Calculated values: surface energy and band gap of films with (11-20) faces

Listed here are 7 films with (11-20) faces together with their surface energy and band gap. All values were obtained from PBEsol calculations carried out in VASP 6.6.1.

```
crystal             crystal structure    film  surface energy (J/m²)  band gap (eV)
CsInO2(11-20)                P6_3/mmc   8.5 Å                    0.5            1.6
Pb2SeS(11-20)                    P3m1  10.1 Å                    0.2            1.4
MgSnAs2(11-20)                    R3m   4.3 Å                    0.5            1.2
GaIn4Sb3As2(11-20)                R3m   4.4 Å                    0.4            1.2
NaBiS2(11-20)                    R-3m   6.1 Å                    0.7            0.5
InN(11-20)                   wurtzite  10.6 Å                    1.4            0.4
SiC(11-20)                       P3m1   4.6 Å                    2.7            0.0
```

In most cases, a crystal with a higher surface energy than another has the smaller band gap of the two. The tendency does not hold for CsInO2(11-20) and GaIn4Sb3As2(11-20): CsInO2(11-20) has the higher surface energy of the two, 0.5 J/m² against 0.4 J/m², but its band gap, 1.6 eV, is larger than that of GaIn4Sb3As2(11-20), 1.2 eV. The highest surface energy belongs to SiC(11-20) (2.7 J/m²), the lowest to Pb2SeS(11-20) (0.2 J/m²).